Each row gives one of 9 crystals of space group P3m1. The columns hold the Fermi velocity, formation energy, density and mean nearest-neighbour distance, as calculated with PBEsol in Quantum ESPRESSO 7.5.

| crystal | mean Fermi velocity (×10⁵ m/s) | formation energy (eV/atom) | density (g/cm³) | mean nearest-neighbour distance (Å) |
|---|---|---|---|---|
| ZrSiGe2 | 2.1 | 0.3475 | 4.43 | 2.465 |
| ScBAs2 | 2.6 | -0.0634 | 4.78 | 2.212 |
| Ni2BrN | 2.3 | 0.1711 | 6.37 | 1.960 |
| Fe2CoNi | 2.1 | 0.0895 | 9.57 | 2.364 |
| CuAgAuSn | 9.2 | 0.0583 | 10.59 | 2.572 |
| WMoSiC | 4.4 | -0.1134 | 10.77 | 2.277 |
| TaNbC | 3.5 | -0.6113 | 11.55 | 2.177 |
| HfWC | 2.2 | -0.4628 | 15.03 | 2.172 |
| TaWC | 6.8 | -0.3876 | 16.15 | 2.134 |

The density tends to fall as the formation energy rises. Some crystals do not follow this. Compare Fe2CoNi with ScBAs2. The formation energy of Fe2CoNi is higher, at 0.0895 eV/atom versus -0.0634 eV/atom. Its density, at 9.57 g/cm³ versus 4.78 g/cm³, is higher all the same. The 4 crystals that contain carbon have a mean formation energy of -0.3938 eV/atom. The others have a mean of 0.1206 eV/atom.